### Sheets that contain manganese: calculated ionisation energy and maximum atomic spin moment

For 9 sheets that contain manganese, the ionisation energy and maximum atomic spin moment were calculated with LDA, using GPAW, and are summarised in the table. Prior to these calculations, the structures had been relaxed with rev-vdW-DF2.

\begin{tabular}{lrrr}
\hline
crystal & form & ionisation energy (eV) & max. spin moment of an atom (μB) \\
\hline
MnPtS4 & single layer & 6.28 & 2.81 \\
MnSnP2S6 & single layer & 5.66 & 4.06 \\
TiMnI6 & 2 layers & 5.67 & 4.06 \\
MnI2 & single layer & 5.50 & 4.22 \\
MnZnBr4 & 2 layers & 6.01 & 4.26 \\
MnGeCl6 & 2 layers & 6.12 & 4.27 \\
MnCl2 & 3 layers & 6.31 & 4.30 \\
MnCdCl4 & 2 layers & 6.48 & 4.35 \\
MnH2O2 & 3 layers & 1.97 & 4.37 \\
\hline
\end{tabular}

For the crystals listed, the maximum atomic spin moment shows no clear dependence on the ionisation energy. At the ends of the range of the ionisation energy stand MnCdCl4 (6.48 eV) and MnH2O2 (1.97 eV).